### Calculated volume per atom and density of crystals that contain boron

The table gives the volume per atom and density calculated for 9 crystals that contain boron. The calculations were performed with VASP at the LDA level. The mean atomic mass was obtained from the formula and not from the calculations.

| crystal | volume per atom (Å³) | mean atomic mass (u) | density (g/cm³) |
|---|---|---|---|
| W2B5 (R-3m) | 8.15 | 60.25 | 12.3 |
| NbB2 (P6/mmm) | 8.94 | 38.18 | 7.1 |
| B6As (R-3m) | 8.98 | 19.97 | 3.7 |
| ZrB2 (P6/mmm) | 9.90 | 37.61 | 6.3 |
| BAs (CsCl type) | 12.03 | 42.87 | 5.9 |
| HfB (NiAs type) | 14.06 | 94.65 | 11.2 |
| NaB (rock salt) | 17.62 | 16.90 | 1.6 |
| BBi (zinc blende) | 19.82 | 109.89 | 9.2 |
| BBi (Fmm2) | 23.79 | 109.89 | 7.7 |

A tendency for the mean atomic mass to be higher in crystals whose density is higher can be seen in the table. This tendency does not hold for W2B5 and BBi (Fmm2). Although W2B5 has the higher density of the two (12.3 g/cm³ against 7.7 g/cm³), its mean atomic mass, 60.25 u, is lower than that of BBi (Fmm2), 109.89 u. Despite its heavier atoms, BBi (Fmm2) is less dense than W2B5 because its atoms take up more room, with a volume per atom of 23.79 Å³ against 8.15 Å³. As the density is the mean atomic mass divided by the volume per atom, this fully accounts for the result. The density ranges from 1.6 g/cm³ for NaB to 12.3 g/cm³ for W2B5.